What follows is a table of 7 crystals of space group Pmm2 together with their effective electron mass and band gap, each value calculated with GLLB-SC in GPAW. Structural relaxation was carried out earlier with PBEsol, and the relaxed structures served as input for these calculations.

| crystal | electron mass (mₑ) | band gap (eV) |
|---|---|---|
| Mg3ZnSeS3 | 0.275 | 4.8 |
| Ba2ZrTiO6 | 1.882 | 4.5 |
| BeCd2HgS4 | 0.202 | 2.1 |
| ScAuSn2O6 | 0.332 | 1.8 |
| BeCd2PbSe4 | 0.216 | 1.6 |
| BeCd2HgTe4 | 0.103 | 1.3 |
| BeCd2HgSe4 | 0.112 | 1.3 |

- In general, a larger band gap goes along with a larger effective electron mass in these crystals, with some exceptions.
- The tendency does not hold for Mg3ZnSeS3 and Ba2ZrTiO6. Here the crystal with the larger band gap is Mg3ZnSeS3 (4.8 eV against 4.5 eV), but the effective electron mass of Mg3ZnSeS3 (0.275 mₑ) is smaller than that of Ba2ZrTiO6 (1.882 mₑ).
- Looking at the effective electron mass column, Ba2ZrTiO6 stands at the top with 1.882 mₑ, whereas BeCd2HgTe4, at 0.103 mₑ, has the smallest effective electron mass of the table.

The calculations say nothing about whether each of these crystals can be made, and a number of them exist only on paper.